## Density of states near the Fermi level, elastic constant C13 and shear modulus for crystals of three elements

This table holds calculated density of states near the Fermi level, elastic constant C13 and shear modulus for 17 crystals of three elements. The calculations used LDA as implemented in SIESTA. Unlike the other columns, the mean atomic mass follows directly from the formula.

<table>
<tr><th>crystal</th><th>DOS within 0.2 eV of the Fermi level (states/eV per atom)</th><th>C13 (GPa)</th><th>mean atomic mass (u)</th><th>shear modulus (GPa)</th></tr>
<tr><td>MoSiC2 (P-4m2)</td><td>0.7</td><td>186</td><td>37</td><td>63</td></tr>
<tr><td>Al6Ni2Ru (P-3m1)</td><td>0.5</td><td>96</td><td>42</td><td>49</td></tr>
<tr><td>NbVN2 (P-3m1)</td><td>0.4</td><td>201</td><td>43</td><td>217</td></tr>
<tr><td>Ga3AsN2 (I-4m2)</td><td>0.1</td><td>104</td><td>52</td><td>61</td></tr>
<tr><td>TaSiC2 (R3m)</td><td>0.4</td><td>117</td><td>58</td><td>96</td></tr>
<tr><td>HfTiC2 (P4/mmm)</td><td>0.1</td><td>113</td><td>63</td><td>195</td></tr>
<tr><td>TaMoS4 (P-6m2)</td><td>0.4</td><td>12</td><td>68</td><td>42</td></tr>
<tr><td>TaNbC2 (P4/mmm)</td><td>0.3</td><td>110</td><td>74</td><td>254</td></tr>
<tr><td>CdAgN (P-6m2)</td><td>0.1</td><td>55</td><td>78</td><td>21</td></tr>
<tr><td>WPCl (P-6m2)</td><td>0.6</td><td>44</td><td>83</td><td>43</td></tr>
<tr><td>Sc2Te2Se (R-3m)</td><td>0.1</td><td>20</td><td>85</td><td>28</td></tr>
<tr><td>Ge2Sn3C (I-4m2)</td><td>0.1</td><td>51</td><td>86</td><td>36</td></tr>
<tr><td>FeCoTe2 (P-4m2)</td><td>0.8</td><td>30</td><td>92</td><td>29</td></tr>
<tr><td>HgSnS2 (R-3m)</td><td>0.3</td><td>62</td><td>96</td><td>14</td></tr>
<tr><td>ZrTeSe (P3m1)</td><td>0.2</td><td>16</td><td>99</td><td>26</td></tr>
<tr><td>HfTeSe (P3m1)</td><td>0.2</td><td>15</td><td>128</td><td>27</td></tr>
<tr><td>Ge2Pb3C (I-4m2)</td><td>0.3</td><td>45</td><td>130</td><td>19</td></tr>
</table>

In most cases, the mean atomic mass is lower where the elastic constant C13 is higher. HgSnS2 runs against this: its elastic constant C13 is higher than that of TaMoS4 (62 GPa against 12 GPa), yet its mean atomic mass is higher (96 u against 68 u).